# A survey of crystals that contain silicon by calculated minimum direct gaps

Calculations with SCAN in VASP supply the minimum direct gaps of the 11 crystals that contain silicon gathered in the following table. Prior to the calculations, PBE was used to relax the crystal structures. As for the mean atomic mass, it follows from the formula and involves no calculation.

```
crystal             minimum direct gap (eV)  mean atomic mass (u)
Si2CO6 (C222)                          6.46                  18.2
Lu2Si2O7 (C2/m)                        5.27                  47.1
Si3N4 (P6_3/m)                         5.09                  20.0
Si3N4 (I-43d)                          4.81                  20.0
Si3N4 (Fd-3m)                          3.94                  20.0
TiSi2N4 (I-42d)                        2.42                  22.9
SnSiO4 (Pmmm)                          2.03                  35.1
Si5Ge (Imm2)                           1.32                  35.5
ZrSiC2 (P6_3mc)                        0.99                  35.8
Si2Ge3 (R3m)                           0.66                  54.8
SiSn (zinc blende)                     0.59                  73.4
```

Across the table, the minimum direct gap is largest for Si2CO6 (6.46 eV) and smallest for SiSn (0.59 eV). In general, a larger minimum direct gap goes with a lower mean atomic mass, though not in every case. One exception is Lu2Si2O7: its minimum direct gap is larger than that of TiSi2N4 (5.27 eV against 2.42 eV), yet its mean atomic mass, 47.1 u, is higher than that of TiSi2N4, 22.9 u. Averaged over the 3 crystals that contain oxygen, the minimum direct gap comes to 4.59 eV, while the others average 2.48 eV.